What follows is a table of 8 films with (11-20) faces that contain lead. The band gap and surface energy in it were calculated at the PBE level with VASP.

| crystal | crystal structure | film | band gap (eV) | surface energy (J/m²) |
|---|---|---|---|---|
| Pb2SeS(11-20) | R-3m | 4.3 Å | 1.7 | 0.18 |
| Pb3Te2Se(11-20) | P-3m1 | 9.1 Å | 1.0 | 0.23 |
| SnPbBi2(11-20) | P3m1 | 5.1 Å | 0.0 | 0.27 |
| SnPb4Te2Se3(11-20) | R3m | 6.7 Å | 0.6 | 0.35 |
| GaHg2PtPb2(11-20) | R-3m | 7.1 Å | 0.0 | 0.41 |
| Si5Pb3(11-20) | R3m | 8.6 Å | 0.0 | 0.46 |
| Ge2SnPb(11-20) | R3m | 6.7 Å | 0.0 | 0.52 |
| Si2Ge3Pb(11-20) | P3m1 | 6.2 Å | 0.0 | 0.59 |

Looking down the columns, crystals with a larger band gap usually show a lower surface energy. SnPb4Te2Se3(11-20) and SnPbBi2(11-20) go against the trend. The band gap is larger for SnPb4Te2Se3(11-20) (0.6 eV versus 0.0 eV), but the surface energy of SnPb4Te2Se3(11-20) (0.35 J/m²) is higher than that of SnPbBi2(11-20) (0.27 J/m²). Among the 3 crystals that contain selenium, the mean surface energy is 0.25 J/m². The remaining crystals give 0.45 J/m².